The band gaps given here for 8 crystals of space group P-42_1m that contain oxygen are results of LDA calculations carried out with GPAW. Relaxation of the crystal structures had been carried out with PBEsol in advance. The mean atomic mass column follows directly from the formula, not from the calculations.

```
crystal   band gap (eV)  mean atomic mass (u)
GeSnO4            0.923                  42.6
TaMoO4            0.000                  56.8
TaVO4             0.000                  49.3
MgTaNbO6          2.390                  43.8
WO3               0.887                  58.0
TaNbO4            0.000                  56.3
TaWO4             0.000                  71.5
HfTiO4            2.306                  48.4
```

The mean atomic mass of TaVO4 (49.3 u) is close to that of HfTiO4 (48.4 u), while the band gap differs markedly: 0.000 eV against 2.306 eV. The band gap mostly decreases as the mean atomic mass increases. This does not hold for WO3 and TaVO4. The mean atomic mass of WO3 is higher, 58.0 u against 49.3 u, while its band gap is larger, 0.887 eV against 0.000 eV.